## Computed values: Young's modulus and density of crystals of three elements

In this example, SIESTA 5.4.2 and LDA were used to calculate the Young's modulus and density for 10 crystals of three elements, and the results are collected in the table below.

```
crystal,Young's modulus (GPa),density (g/cm³)
InAgAu3 (P3m1),36.0,13.916
IrRuO4 (I4_1md),259.0,9.737
Pb3Te2Se (P-3m1),76.0,8.445
LiGa2Co (Heusler),156.4,7.235
TlCuTe2 (I-42d),45.2,7.146
LiTaO3 (cubic perovskite),293.7,6.620
SiSn6O8 (F-43m),55.0,5.464
NaLi2Pb (Heusler),46.6,5.084
GaInP2 (R3m),104.7,4.561
Li3TaS4 (P-43m),15.9,2.647
```

A first guess might be that Young's modulus and density go together, but in this table they show no clear relation. The 4 crystals that contain lithium have a mean density of 5.396 g/cm³. For the others, the mean is 8.212 g/cm³.